**Films that contain indium: mean nearest-neighbour distance, band gap and work function**

Listed below are 8 films that contain indium together with their mean nearest-neighbour distance, band gap and work function, each obtained from a PBE calculation in VASP 6.6.1.

| crystal | crystal structure | film | mean nearest-neighbour distance (Å) | band gap (eV) | work function (eV) |
|---|---|---|---|---|---|
| ScGaInN3(100) | P2_1/m | 11.1 Å | 2.107 | 0.00 | 5.02 |
| In3As2N(110) | – | 13 Å, N at the surface | 2.434 | 0.00 | 4.56 |
| In3Ni2(10-10) | P-3m1 | 7.7 Å | 2.577 | 0.00 | 4.25 |
| In2SbAs(11-20) | R-3m | 4.1 Å | 2.720 | 0.00 | 4.69 |
| In5Pd2(001) | – | 13 Å, Pd at the surface | 2.761 | 0.00 | 4.15 |
| InAgAu3(11-20) | P3m1 | 4.6 Å | 2.797 | 0.00 | 4.72 |
| Ti2In5(001) | – | 13 Å, Ti at the surface | 2.900 | 0.00 | 3.54 |
| InCd3(10-10) | R-3m | 5.8 Å | 2.918 | 0.00 | 3.94 |

The mean nearest-neighbour distance ranges from 2.107 Å for ScGaInN3(100) up to 2.918 Å for InCd3(10-10). Taken as a whole, the table suggests that a smaller mean nearest-neighbour distance usually accompanies a larger work function. InAgAu3(11-20) and In3Ni2(10-10) illustrate an exception: the work function of InAgAu3(11-20) (4.72 eV) is larger than that of In3Ni2(10-10) (4.25 eV), but the mean nearest-neighbour distance of InAgAu3(11-20) (2.797 Å) is larger than that of In3Ni2(10-10) (2.577 Å).